Here you find calculated maximum gap near the Fermi level and distance to the site's neighbours for 9 bromine-doped crystals. The method is r2SCAN, and the program is VASP 6.6.1.

| crystal | crystal structure | defect | max. gap near the Fermi level (eV) | mean distance to neighbours (Å) |
|---|---|---|---|---|
| W2MoSe3S3 | – | Br-doped, sheet, cell of 27 atoms | 1.019 | 2.694 |
| Ge4Te3Se | Pm | Br-doped, cell of 32 atoms | 0.450 | 2.990 |
| Sn2SeS3 | Imm2 | Br-doped, cell of 24 atoms | 0.862 | 2.901 |
| CdHClO | P6_3mc | Br-doped, cell of 32 atoms | 2.818 | 2.767 |
| TiGa4O8 | C2/m | Br-doped, cell of 26 atoms | 2.770 | 2.474 |
| LiI | rock salt | Br-doped, cell of 32 atoms | 4.975 | 2.865 |
| MgCd2Te2Se | P3m1 | Br-doped, cell of 24 atoms | 0.919 | 2.915 |
| CaH2CClO3 | C2/m | Br-doped, cell of 32 atoms | 3.890 | 2.199 |
| Ba5Ta4O15 | P-3m1 | Br-doped, cell of 24 atoms | 3.156 | 2.564 |

As a rule, a larger maximum gap near the Fermi level comes with a smaller distance to the site's neighbours. There may be exceptions. Not all crystals follow it. Br-doped LiI has a larger maximum gap near the Fermi level than Br-doped TiGa4O8, 4.975 eV versus 2.770 eV. Its distance to the site's neighbours, however, is larger: 2.865 Å versus 2.474 Å. Group the crystals by whether they contain oxygen. The 4 that do have a mean distance to the site's neighbours of 2.501 Å. Those that do not have a mean of 2.873 Å.